Using the unnamed code at the HSE06 level, I obtained the formation energy, band gap, volume per atom and effective hole mass of 12 crystals of space group P1, as listed below.

```
crystal,formation energy (eV/atom),band gap (eV),volume per atom (Å³),hole mass (mₑ)
ScAlCu2SeS3,-1.1251,2.7,20.71,1.4
TiGe3N4O2,-0.9103,4.4,14.62,3.3
AlGaCu2SeS3,-0.8232,2.4,19.57,0.5
AlInCu2SeS3,-0.7814,1.9,20.84,0.5
Zn3Be3Te4Se2,-0.6161,2.7,23.66,0.3
Zn2HgS3,-0.5531,1.6,19.81,0.6
In4Cu4TeSe3S4,-0.5445,0.6,23.82,0.3
Zn2HgSe3,-0.5240,1.0,22.72,0.5
InCuTeS,-0.4750,0.5,25.73,0.3
ZnCu2GeTeSe3,-0.4384,1.1,23.43,0.3
ZnCu2GeTe2Se2,-0.3912,1.0,24.73,0.2
Zn2HgTe3,-0.3535,0.7,27.85,0.3
```

The band gap and the formation energy tend to move in opposite directions: where the band gap is larger, the formation energy is mostly lower. One counterexample is ZnCu2GeTeSe3 compared with In4Cu4TeSe3S4. Its band gap is larger (1.1 eV versus 0.6 eV), while its formation energy is higher (−0.4384 eV/atom versus −0.5445 eV/atom). Down the group, the band gap drops at every step: Zn2HgS3 1.6 eV, Zn2HgSe3 1.0 eV, Zn2HgTe3 0.7 eV. I average the band gap separately: 1.1 eV for the 6 crystals that contain tellurium, and 2.3 eV for the rest. In this table TiGe3N4O2 has the largest band gap, 4.4 eV, and InCuTeS the smallest, 0.5 eV.